For 10 crystals that contain phosphorus, the mean nearest-neighbour distance and formation energy were calculated with PBE, using VASP, and are collected in the table. The mean atomic mass is derived from the chemical formula rather than from the calculations.

| crystal | structure | mean atomic mass (u) | mean nearest-neighbour distance (Å) | formation energy (eV/atom) |
|---|---|---|---|---|
| Cr2W2PN3 | P3m1 | 68.1 | 2.1486 | -0.2629 |
| Ga2In2SbAsP2 | Pmm2 | 78.5 | 2.5222 | -0.2134 |
| Al2PN | R3m | 24.7 | 2.0397 | -0.6697 |
| BaSrMg4P4 | P-3m1 | 44.6 | 2.7451 | -0.9658 |
| Ga3InP4 | P3m1 | 56.0 | 2.4073 | -0.3396 |
| In4SbAsP2 | Pm | 89.7 | 2.6305 | -0.1627 |
| In3BAs2P2 | Cm | 70.9 | 2.3334 | -0.0080 |
| Hf2Sn2PI | P4mm | 125.4 | 2.8801 | -0.2785 |
| BiPO5 | Cc | 45.7 | 1.6165 | -1.4480 |
| In6SbAs4P | R3 | 95.1 | 2.6587 | -0.2006 |

The formation energy is highest for In3BAs2P2 and lowest for BiPO5, with values of -0.0080 eV/atom and -1.4480 eV/atom respectively. In general, the formation energy is higher where the mean atomic mass is higher. One exception is given by Hf2Sn2PI and In3BAs2P2, with values of mean atomic mass of 125.4 u and 70.9 u and values of formation energy of -0.2785 eV/atom and -0.0080 eV/atom. Here the crystal with the higher mean atomic mass, Hf2Sn2PI, has the lower formation energy. The mean formation energy is -0.1849 eV/atom for the 5 crystals that contain indium and -0.7250 eV/atom for all others.